Computed maximum atomic spin moment and density of states near the Fermi level of films with (101) faces

The table lists maximum atomic spin moment and density of states near the Fermi level for 9 films with (101) faces. We compute every value with PBE, running SIESTA 5.4.2.

| crystal | crystal structure | film | max. spin moment of an atom (μB) | DOS within 0.2 eV of the Fermi level (states/eV per atom) |
|---|---|---|---|---|
| KNi2S2(101) | I4/mmm | 3.7 Å | 0.18 | 0.68 |
| Mn2Fe3Ni5(101) | – | 10 Å, Mn at the surface | 3.48 | 0.75 |
| TlNi2SO(101) | – | 7 Å, O at the surface | 0.78 | 0.91 |
| Ca3Co6As4P2(101) | – | 11 Å, P at the surface | 0.47 | 0.70 |
| Fe3Ni5Pt2(101) | – | 10 Å, Pt at the surface | 2.78 | 0.85 |
| CsMn2P2(101) | I4/mmm | 7.4 Å | 3.15 | 0.46 |
| MnFeNi2(101) | – | 8 Å, Mn at the surface | 3.65 | 0.85 |
| CrSb2(101) | I4/mcm | 10.8 Å | 3.35 | 0.74 |
| CaFe2SbP(101) | – | 7 Å, Sb at the surface | 2.31 | 0.76 |

Maximum atomic spin moment goes up and down with no clear relation to density of states near the Fermi level in these crystals. Averaging the density of states near the Fermi level over the 3 crystals that contain phosphorus gives 0.64 states/eV per atom. Over the remaining crystals it gives 0.80 states/eV per atom.